## Results for crystals that contain gallium: mean nearest-neighbour distance and density

Listed here are mean nearest-neighbour distance and density for 15 crystals that contain gallium. They were obtained from calculations with VASP 6.6.1 at the r2SCAN+D3(BJ) level.

<table>
<tr><th>crystal</th><th>structure</th><th>mean nearest-neighbour distance (Å)</th><th>density (g/cm³)</th></tr>
<tr><td>NaGaTeSe</td><td>P-6m2</td><td>2.6341</td><td>4.0</td></tr>
<tr><td>Ga2SeS</td><td>P3m1</td><td>2.3912</td><td>4.5</td></tr>
<tr><td>GaAlAs2</td><td>R3m</td><td>2.4440</td><td>4.5</td></tr>
<tr><td>Ga3InSe4</td><td>Cm</td><td>2.4735</td><td>5.2</td></tr>
<tr><td>Ga4Te3Se</td><td>P-6m2</td><td>2.5207</td><td>5.3</td></tr>
<tr><td>Ga2In4TeSe5</td><td>Cm</td><td>2.5827</td><td>5.4</td></tr>
<tr><td>GaIn3Te2Se2</td><td>P3m1</td><td>2.6767</td><td>5.5</td></tr>
<tr><td>Ga2SbAs</td><td>P-4m2</td><td>2.5167</td><td>5.5</td></tr>
<tr><td>Ga5Sb3As2</td><td>R3m</td><td>2.5314</td><td>5.5</td></tr>
<tr><td>Ga2Se3</td><td>P-3m1</td><td>2.5295</td><td>5.7</td></tr>
<tr><td>GaAsTeSe2</td><td>R3m</td><td>2.6715</td><td>5.9</td></tr>
<tr><td>Ga2TeSe2</td><td>R-3m</td><td>2.5865</td><td>6.0</td></tr>
<tr><td>GaInO2</td><td>R3m</td><td>2.0229</td><td>6.1</td></tr>
<tr><td>GaAuSeS</td><td>Cm</td><td>2.3827</td><td>7.0</td></tr>
<tr><td>GaBi5Te5Se4</td><td>P3m1</td><td>2.9449</td><td>7.4</td></tr>
</table>

Sorting the crystals by mean nearest-neighbour distance gives no systematic ordering of the density. Ga2SeS and GaAuSeS have nearly the same mean nearest-neighbour distance (2.3912 Å and 2.3827 Å) but clearly different densities (4.5 g/cm³ and 7.0 g/cm³). The mean nearest-neighbour distance ranges from 2.0229 Å for GaInO2 to 2.9449 Å for GaBi5Te5Se4.